## Table of shear modulus and mean nearest-neighbour distance, crystals of four elements

For 13 crystals of four elements, the shear modulus and mean nearest-neighbour distance were calculated in UPET 0.3.1 with PET-OMAD-S+D3(BJ). The results are tabulated here. The mean atomic mass is not a calculated result. It follows from the formula.

| crystal | structure | mean atomic mass (u) | shear modulus (GPa) | mean nearest-neighbour distance (Å) |
|---|---|---|---|---|
| Li2VBiO6 | R3 | 37.0 | 45 | 1.903 |
| YScAl2N4 | P-42m | 30.5 | 45 | 1.982 |
| Sc2Ga3InN6 | P-3m1 | 41.5 | 113 | 2.153 |
| YSc2AlN4 | Cmme | 32.7 | 153 | 2.181 |
| Y2Sc3AlN6 | C2/m | 35.3 | 135 | 2.184 |
| YScGa2N4 | R-3m | 41.2 | 78 | 2.186 |
| Ga6SbAsP4 | Cm | 61.6 | 42 | 2.357 |
| Zn5TeSeS3 | Imm2 | 63.0 | 30 | 2.359 |
| Al2Ga3As2P3 | R3m | 50.6 | 41 | 2.362 |
| ZnCdHgS3 | Imm2 | 79.1 | 19 | 2.408 |
| GaAg2BTe4 | I-4 | 100.8 | 18 | 2.424 |
| Al8Sb6AsP | Amm2 | 65.8 | 30 | 2.514 |
| Zn2Cd2Te3Se | C2 | 102.2 | 18 | 2.542 |

Of the listed crystals, 5 contain nitrogen. Their mean shear modulus is 105 GPa, against 30 GPa for the remainder. In most cases, the shear modulus is lower where the mean atomic mass is higher. Sc2Ga3InN6 has a higher mean atomic mass than YScAl2N4 (41.5 u against 30.5 u). Its shear modulus is nevertheless higher: 113 GPa against 45 GPa.